Point defects in crystals that contain tellurium: substitution energy and maximum gap near the Fermi level

Listed below are 12 point defects in crystals that contain tellurium with their substitution energy and maximum gap near the Fermi level, each worked out in VASP 6.6.1 with r2SCAN.

| crystal | crystal structure | defect | substitution energy (eV) | max. gap near the Fermi level (eV) |
|---|---|---|---|---|
| Te5Se | C2 | Sb-doped, cell of 36 atoms | 0.2 | 0.2 |
| Cu2GeTeS2 | Imm2 | As-doped, cell of 30 atoms | 1.2 | 0.2 |
| Zn7TeSe2S4 | R3m | In-doped, cell of 42 atoms | 1.9 | 0.5 |
| GaAgTe2 | I-42d | Al-doped, cell of 32 atoms | -0.4 | 0.8 |
| Zn3CdTeS3 | P3m1 | Se-doped, cell of 32 atoms | -0.8 | 0.9 |
| CdHg2Te3 | C2 | Mg-doped, cell of 24 atoms | -1.4 | 1.0 |
| Ga2Ag2TeS3 | C2 | P-doped, cell of 32 atoms | 1.6 | 1.0 |
| AlGaTeS2 | Imm2 | Bi-doped, cell of 30 atoms | 1.2 | 1.1 |
| CdTe | wurtzite | Hg-doped, cell of 36 atoms | 0.8 | 1.1 |
| ZnTe | zinc blende | W-doped, cell of 32 atoms | 4.8 | 1.2 |
| Mg4TeS3 | Pm | Sb-doped, cell of 32 atoms | 2.3 | 1.5 |
| SiTe2 | – | Al-doped, sheet, cell of 24 atoms | -0.4 | 1.6 |

Knowing the substitution energy of a crystal here tells you little about its maximum gap near the Fermi level.

Each defect is neutral, and its energy assumes that atoms are exchanged with the pure elements.